Using the unnamed code with rVV10, I calculated the formation energy, density and volume per atom of 8 crystals that contain cadmium, and these are the values.

```
crystal             formation energy (eV/atom)  density (g/cm³)  volume per atom (Å³)
CdPbSe2 (P4mm)                          −0.312            6.846                28.959
CdSn5S6 (Cmm2)                          −0.462            4.739                26.230
MgCd3Sn2S6 (P4mm)                       −0.493            4.259                25.713
CdS (P3_221)                            −0.653            5.334                22.489
CdCu2SnO4 (P4mm)                        −0.789            6.015                14.570
CdPbO2 (P4mm)                           −1.023            7.867                18.554
CdSnO2 (P4/nmm)                         −1.156            6.411                17.038
Mg5CdPb6O12 (I4mm)                      −1.673            6.341                18.214
```

Crystals with a larger volume per atom mostly have a higher formation energy as well. Compared with CdCu2SnO4, Mg5CdPb6O12 has a larger volume per atom (18.214 Å³ against 14.570 Å³) and still a formation energy that is lower (−1.673 eV/atom against −0.789 eV/atom). With a volume per atom of 18.554 Å³ for CdPbO2 and 18.214 Å³ for Mg5CdPb6O12, the two are close, yet the formation energy differs clearly: −1.023 eV/atom against −1.673 eV/atom.